## Crystals of four elements: calculated volume per atom, density and formation energy

This table holds calculated values, not measured ones: the volume per atom, density and formation energy of 8 crystals of four elements, obtained with MACE-MPA-0 in MACE. The mean atomic mass is given by the formula and does not depend on the calculations.

| crystal | structure | volume per atom (Å³) | density (g/cm³) | mean atomic mass (u) | formation energy (eV/atom) |
|---|---|---|---|---|---|
| Ge4PbTe2Se3 | I4mm | 27.02 | 6.1 | 99.0 | −0.212 |
| TaNbMo2P4 | Pmm2 | 14.76 | 8.3 | 73.7 | −0.784 |
| HfAlCN | R3m | 10.84 | 8.9 | 57.9 | −0.873 |
| AlGa3AsP3 | Amm2 | 21.47 | 3.9 | 50.5 | −0.452 |
| AlGa3In4N8 | Pm | 13.63 | 6.1 | 50.5 | −0.311 |
| ZrHf2SiO8 | Amm2 | 11.17 | 7.5 | 50.4 | −3.239 |
| Cd2SeSO8 | Pm | 13.58 | 4.7 | 38.7 | −1.281 |
| BaTiSi3O9 | P-6c2 | 13.87 | 3.5 | 29.5 | −3.110 |

The formation energy ranges from −3.239 eV/atom for ZrHf2SiO8 to −0.212 eV/atom for Ge4PbTe2Se3. Crystals with a higher formation energy mostly have a higher mean atomic mass as well.

Compare AlGa3In4N8 with TaNbMo2P4. Although AlGa3In4N8 has the higher formation energy, −0.311 eV/atom against −0.784 eV/atom, its mean atomic mass of 50.5 u is lower than that of TaNbMo2P4, 73.7 u. The 3 crystals that contain oxygen have a mean formation energy of −2.543 eV/atom, the others one of −0.526 eV/atom.